### Data set: maximum atomic spin moment and gap between filled and empty levels of point defects in crystals that contain oxygen

The table below gives calculated maximum atomic spin moment and gap between filled and empty levels for 7 point defects in crystals that contain oxygen, obtained with LAK as implemented in VASP 6.6.1. The calculations use structures previously relaxed with a different method, r2SCAN.

<table>
<tr><th>crystal</th><th>crystal structure</th><th>defect</th><th>max. spin moment of an atom (μB)</th><th>gap between filled and empty levels (eV)</th></tr>
<tr><td>GeO2</td><td>P4_2/mnm</td><td>B-doped, cell of 24 atoms</td><td>0.233</td><td>0.00</td></tr>
<tr><td>CdO</td><td>zinc blende</td><td>Cd vacancy, cell of 31 atoms</td><td>0.302</td><td>0.00</td></tr>
<tr><td>Ba3MgNb2O9</td><td>P-3m1</td><td>Ba vacancy (site 1 of 2), cell of 29 atoms</td><td>0.384</td><td>0.00</td></tr>
<tr><td>Zr2HfTiO8</td><td>I-42m</td><td>Cl-doped, cell of 24 atoms</td><td>0.880</td><td>0.35</td></tr>
<tr><td>HfO2</td><td>P4_2/nmc</td><td>Hf vacancy, cell of 23 atoms</td><td>0.699</td><td>1.19</td></tr>
<tr><td>Si2N2O</td><td>Cmc2_1</td><td>N vacancy, cell of 29 atoms</td><td>0.198</td><td>1.60</td></tr>
<tr><td>SiO2</td><td>I-42d</td><td>N-doped, cell of 24 atoms</td><td>0.591</td><td>2.08</td></tr>
</table>

There is no discernible trend connecting gap between filled and empty levels with maximum atomic spin moment in this set.